Results for films with (001) faces: mean nearest-neighbour distance and surface energy

This table contains mean nearest-neighbour distance and surface energy of 9 films with (001) faces. The values come from PET-OMAD-S calculations run in UPET.

```
crystal       crystal structure    film  mean nearest-neighbour distance (Å)  surface energy (J/m²)
TiSi(001)                  Pnma  12.5 Å                               2.4555                  2.486
LiAlO2(001)            P4_12_12   7.8 Å                               1.7587                  1.692
ZnBi(001)                  Pbca   8.3 Å                               2.6541                  0.165
SnO2(001)                rutile   8.0 Å                               2.0075                  2.049
Hf2NbC3(001)             I4/mmm  20.4 Å                               2.2251                  1.814
HfO2(001)                P2_1/c   7.8 Å                               1.9802                  1.524
CaTe(001)             rock salt  15.7 Å                               3.1119                  0.322
VNi2(001)                  Immm   7.5 Å                               2.4494                  2.737
WO2(001)               P4_2/mnm   5.4 Å                               1.9107                  1.533
```

In this table, mean nearest-neighbour distance and surface energy appear unrelated. CaTe(001) has the largest mean nearest-neighbour distance, at 3.1119 Å. LiAlO2(001) has the smallest, at 1.7587 Å.